## Calculated c-axis Drude plasma energy and shear modulus of crystals that contain copper

The table lists the calculated c-axis Drude plasma energy and shear modulus of 20 crystals that contain copper. All values were obtained with PBEsol in the unnamed code.

| crystal | structure | c-axis Drude plasma energy (eV) | shear modulus (GPa) |
|---|---|---|---|
| In2CuRh | P4/mmm | 6.3 | 27 |
| CuIr | P-3m1 | 6.2 | 110 |
| NiCu2Ag | P4/mmm | 6.2 | 55 |
| CuIr2W | P4/mmm | 6.1 | 140 |
| CuAg2Sn | I-4m2 | 5.7 | 24 |
| Cu2AgIr | P3m1 | 5.6 | 67 |
| Ta2CuW | P4/mmm | 5.5 | 72 |
| AlCu2Ru | P-3m1 | 4.8 | 74 |
| TiAlCuRh | P4mm | 4.4 | 70 |
| LaCu2 | P6/mmm | 4.3 | 20 |
| La2CdCu | P4/mmm | 4.2 | 17 |
| ScCu2 | I4/mmm | 4.2 | 48 |
| CoCu2Mo | P4mm | 3.5 | 86 |
| Cu2PtRh | I-4m2 | 3.5 | 70 |
| Cu2PtW | P4/mmm | 3.4 | 36 |
| TiCuAgRu | I-4m2 | 3.3 | 60 |
| NbCuPtRu | P4mm | 3.3 | 85 |
| NbAlCoCu | P4mm | 3.1 | 86 |
| TiCuAg2 | P3m1 | 3.0 | 31 |
| NbCo2Cu | P4/mmm | 2.6 | 66 |

Ordering the crystals by c-axis Drude plasma energy gives no recognisable order in the shear modulus. Averaged over the 3 crystals that contain iridium, the shear modulus is 106 GPa. For the remaining crystals it is 55 GPa.